The table lists the minimum direct gaps of 19 crystals of four elements, which I calculated with PBEsol in Quantum ESPRESSO. The geometries used here had been relaxed with LDA in advance. I list the mean atomic mass for reference. It comes from the formula, not from the calculations.

| crystal | minimum direct gap (eV) | mean atomic mass (u) |
|---|---|---|
| Cs4VTlP4 (I222) | 0.3 | 91.1 |
| RbKIBr (R3m) | 3.9 | 82.8 |
| ZnCd2SeS2 (Cm) | 1.0 | 72.2 |
| GaBSbAs (R3m) | 0.8 | 69.3 |
| TiSnPb2O6 (I4/m) | 2.3 | 67.7 |
| Cs2CdSe2O6 (R-3m) | 4.1 | 57.5 |
| NaNbSeS (P-6m2) | 0.9 | 56.7 |
| Sc2ZnSe2S2 (Cmm2) | 2.0 | 53.9 |
| ZrHf2TiO8 (P-42m) | 3.5 | 52.0 |
| Ba2ZrTiO6 (P4/mmm) | 2.4 | 51.0 |
| NaVSeS (P-6m2) | 0.2 | 46.2 |
| YSc3In2N6 (C2/m) | 0.6 | 44.8 |
| K2WPbF12 (Cmmm) | 2.4 | 43.6 |
| Sc3GaIn2N6 (C2/m) | 0.8 | 43.2 |
| AlInCu2O4 (C2/m) | 1.3 | 41.6 |
| K2CdSe2O6 (R-3m) | 4.2 | 40.4 |
| Sc3AlIn2N6 (C2/m) | 0.9 | 39.6 |
| YCuS2O8 (Amm2) | 2.6 | 28.7 |
| LiYS2O8 (Amm2) | 5.2 | 24.0 |

- At the top of the range in minimum direct gap is LiYS2O8 with 5.2 eV, at the bottom NaVSeS with 0.2 eV.
- Knowing the mean atomic mass of a crystal here says little about its minimum direct gap.
- The mean atomic mass hardly separates Cs2CdSe2O6 (57.5 u) from NaNbSeS (56.7 u), but the minimum direct gap does, at 4.1 eV and 0.9 eV.
- Averaged over the 8 crystals that contain oxygen, the minimum direct gap is 3.2 eV, against 1.3 eV for the rest.